Minimum direct gaps: results for crystals that contain germanium

This table covers 7 crystals that contain germanium. Listed are minimum direct gaps, calculated at the HSEsol level with VASP. Before the calculations, each structure was relaxed with PBE. Mean atomic mass comes directly from the chemical formula, not from the calculations.

```
crystal,mean atomic mass (u),minimum direct gap (eV)
HfPtGe (half-Heusler),148.73,1.8
ZrPtGe (half-Heusler),119.64,2.4
TiPtGe (half-Heusler),105.19,2.5
Hf2GeO6 (C222),58.40,6.0
HfGeO4 (P2_1/c),52.52,4.0
ZrGe3O8 (C222),36.43,4.0
Sc2TiGeO7 (Cmc2_1),29.31,4.9
```

Of all entries, Hf2GeO6 shows the largest minimum direct gap and HfPtGe the smallest: 6.0 eV against 1.8 eV. Crystals with a larger minimum direct gap mostly have a lower mean atomic mass. Compare Hf2GeO6 and ZrGe3O8: Hf2GeO6 has the larger minimum direct gap (6.0 eV, 4.0 eV), yet its mean atomic mass of 58.40 u is higher than that of ZrGe3O8, 36.43 u. Averaged over the 4 crystals that contain oxygen, minimum direct gap is 4.7 eV. Over the other crystals it is 2.2 eV. Minimum direct gap decreases steadily down the group: TiPtGe 2.5 eV, ZrPtGe 2.4 eV, HfPtGe 1.8 eV.